Here the calculated change in volume per atom and distance to the site's neighbours are shown for 8 point defects in crystals that contain molybdenum. The values come from r2SCAN+D3(BJ) calculations carried out in the unnamed code.

| crystal | crystal structure | defect | change in volume (%) | mean distance to neighbours (Å) |
|---|---|---|---|---|
| MoSe2 | P6_3/mmc | 25% Au | 3.30 | 2.773 |
| NbMoS4 | Cm | Te-doped, cell of 36 atoms | 2.05 | 2.731 |
| TaWMoS6 | P3m1 | Te-doped, cell of 36 atoms | 2.14 | 2.705 |
| MoTeS | R3m | 25% As | -0.48 | 2.519 |
| MoSeS | R3m | 6.25% Cl, −3% biaxial strain in the (0001) plane | 0.32 | 2.472 |
| NbMo3S8 | Pmm2 | 6.25% P | -0.51 | 2.409 |
| NbWMo2S8 | Pm | P-doped, cell of 36 atoms | -0.53 | 2.408 |
| AlMoB | Cmcm | 25% W | -0.04 | 2.345 |

Across most of the table, the crystals with a larger distance to the site's neighbours are also the ones with a larger change in volume per atom. This does not hold for NbMo3S8 with 6.25% P and AlMoB with 25% W. Although NbMo3S8 with 6.25% P has the larger distance to the site's neighbours of the two (2.409 Å against 2.345 Å), its change in volume per atom is smaller, at -0.51 % against -0.04 %. At 2.773 Å, the distance to the site's neighbours of MoSe2 with 25% Au is the largest in this set, while AlMoB with 25% W has the smallest distance to the site's neighbours, 2.345 Å.